Computed outward shift of the neighbours and maximum shift of a host atom across sulfur vacancies

The table below lists outward shift of the neighbours and maximum shift of a host atom for 9 sulfur vacancies, all calculated with rev-vdW-DF2 in VASP 6.6.1.

\begin{tabular}{lrrrr}
\hline
crystal & crystal structure & defect & mean outward shift of neighbours (Å) & max. shift of a host atom (Å) \\
\hline
Mo2Se3S & P3m1 & S vacancy, cell of 23 atoms & -0.020 & 0.0 \\
Mo2TeSeS2 & P3m1 & S vacancy (site 4 of 4), cell of 35 atoms & 0.029 & 0.1 \\
Mo2Te3S & P3m1 & S vacancy, cell of 23 atoms & 0.017 & 0.1 \\
Mo4Te3Se3S2 & P3m1 & S vacancy (site 2 of 2), cell of 35 atoms & 0.078 & 0.2 \\
Sn4SeS7 & P3m1 & S vacancy (site 7 of 7), cell of 35 atoms & 0.056 & 0.6 \\
ZrHf2Se4S2 & P3m1 & S vacancy (next to 3 Zr), cell of 35 atoms & 0.081 & 0.1 \\
Hf3SeS5 & P3m1 & S vacancy (site 2 of 5), cell of 35 atoms & 0.062 & 0.1 \\
SiS2 & Ibam & S vacancy, cell of 35 atoms & -0.041 & 0.3 \\
Pb2SeS & P4/nmm & S vacancy, cell of 31 atoms & -0.072 & 0.4 \\
\hline
\end{tabular}

The S vacancy in Sn4SeS7 has the largest maximum shift of a host atom here (0.6 Å), and the S vacancy in Mo2Se3S the smallest (0.0 Å). Comparing outward shift of the neighbours with maximum shift of a host atom across the table, I don't see a clear pattern. Mean maximum shift of a host atom: 0.1 Å for the 4 crystals that contain molybdenum, 0.3 Å for all the others.